Here, 12 crystals that contain silicon are listed with their minimum direct gap, formation energy and volume per atom. Each value was computed with r2SCAN+rVV10 in the unnamed plane-wave code.

```
crystal        structure  minimum direct gap (eV)  formation energy (eV/atom)  volume per atom (Å³)
Si7Sn3               R3m                    0.372                        0.15                24.077
Li2SiO3           Cmc2_1                    6.359                       −2.77                 9.645
Si2Ge               P3m1                    1.546                        0.01                20.784
SiGeSn              C2/m                    0.545                        0.07                25.199
Zr2SiGeO8            I-4                    4.871                       −3.15                10.108
HfSiO4            P6_3mc                    5.186                       −3.22                22.879
Hf2SiSnO8           Cmm2                    3.622                       −3.02                11.078
Si5GeC6             P3m1                    3.499                       −0.24                10.556
TiSi3O8             P3m1                    4.870                       −3.02                18.516
Zn4SiGeSn2O12         R3                    2.540                       −1.92                10.001
ZrSiO4            I4_1/a                    4.842                       −3.43                 9.795
TiSi5C6             P3m1                    1.730                       −0.31                10.742
```

Crystals with a larger minimum direct gap tend to have a lower formation energy. This is a general trend and not a strict rule. Comparing Li2SiO3 and ZrSiO4 shows an exception. The minimum direct gap is larger for Li2SiO3 (6.359 eV) than for ZrSiO4 (4.842 eV). The formation energy, however, is higher for Li2SiO3 (−2.77 eV/atom) than for ZrSiO4 (−3.43 eV/atom).